The table lists bulk modulus, elastic constant C33, elastic constant C11 and longitudinal speed of sound for 13 crystals that contain yttrium. All values were calculated with MACE-MPA-0 in MACE 0.3.16.

<table>
<tr><th>crystal</th><th>bulk modulus (GPa)</th><th>C33 (GPa)</th><th>C11 (GPa)</th><th>longitudinal speed of sound (km/s)</th></tr>
<tr><td>YSc3B8 (P6/mmm)</td><td>209.3</td><td>378.2</td><td>461</td><td>10.246</td></tr>
<tr><td>Y2Si3N4O3 (P-42_1m)</td><td>167.3</td><td>287.4</td><td>308</td><td>8.305</td></tr>
<tr><td>Y2ScN3 (P-3m1)</td><td>173.5</td><td>369.3</td><td>347</td><td>8.104</td></tr>
<tr><td>YTaGe2O8 (I-4m2)</td><td>185.8</td><td>418.4</td><td>309</td><td>6.848</td></tr>
<tr><td>Y2AlInO6 (R3)</td><td>158.4</td><td>231.7</td><td>276</td><td>6.757</td></tr>
<tr><td>YScIn2N4 (R-3m)</td><td>135.6</td><td>209.5</td><td>285</td><td>5.953</td></tr>
<tr><td>YGaIn2O6 (P-6m2)</td><td>146.1</td><td>214.2</td><td>220</td><td>5.949</td></tr>
<tr><td>CsYHf2O6 (P4/mmm)</td><td>165.5</td><td>348.9</td><td>280</td><td>5.882</td></tr>
<tr><td>YInN2 (R-3m)</td><td>139.0</td><td>235.2</td><td>271</td><td>5.814</td></tr>
<tr><td>LaLu2YO6 (P-3m1)</td><td>139.0</td><td>205.3</td><td>231</td><td>5.483</td></tr>
<tr><td>YSc2Al2As5 (R3m)</td><td>79.7</td><td>142.6</td><td>129</td><td>5.116</td></tr>
<tr><td>Gd2YO2 (I4/mmm)</td><td>60.0</td><td>90.2</td><td>106</td><td>4.127</td></tr>
<tr><td>Cs2YAuI6 (P4/mmm)</td><td>11.6</td><td>12.8</td><td>38</td><td>2.119</td></tr>
</table>

A higher elastic constant C11 goes with a higher longitudinal speed of sound in most cases here. An exception is YInN2. It has a higher elastic constant C11 than YGaIn2O6 (271 GPa and 220 GPa), yet a lower longitudinal speed of sound (5.814 km/s and 5.949 km/s). At 10.246 km/s, the longitudinal speed of sound of YSc3B8 is the highest here. The longitudinal speed of sound of Cs2YAuI6, 2.119 km/s, is the lowest.